## Calculated distance to the site's neighbours and change in volume per atom of niobium-doped crystals that contain sulfur

This table summarises the distance to the site's neighbours and change in volume per atom of 9 niobium-doped crystals that contain sulfur. The values are not measured but were calculated with MACE-MPA-0 in MACE.

| crystal | crystal structure | defect | mean distance to neighbours (Å) | change in volume (%) |
|---|---|---|---|---|
| Zr2HfSnS2O6 | Fmm2 | Nb-doped, cell of 24 atoms | 1.97 | -1.2 |
| Hf2S | P6_3/mmc | Nb-doped, cell of 24 atoms | 2.62 | -0.9 |
| Sn4Se3S5 | R3m | Nb-doped, cell of 24 atoms | 2.57 | -0.8 |
| Cu2ZnSnS4 | I-42m | Nb-doped, cell of 32 atoms | 2.35 | -0.5 |
| TaAgS3 | Cmcm | Nb-doped, cell of 30 atoms | 2.59 | 0.1 |
| BaTiS4 | C2/c | Nb-doped, cell of 48 atoms | 2.48 | 0.6 |
| WSBr | F-43m | Nb-doped, cell of 24 atoms | 2.46 | 0.9 |
| Re4As6S3 | R3m | Nb-doped, cell of 26 atoms | 2.67 | 1.3 |
| IrS2 | Pa-3 | Nb-doped, cell of 24 atoms | 2.44 | 1.6 |

Within this set, the largest change in volume per atom belongs to Nb-doped IrS2 (1.6 %), while the smallest change in volume per atom is found for Nb-doped Zr2HfSnS2O6 (-1.2 %). No clear relation between the distance to the site's neighbours and the change in volume per atom is evident in this table. The 3 crystals that contain tin have a mean change in volume per atom of -0.8 %, compared with 0.6 % for the remainder.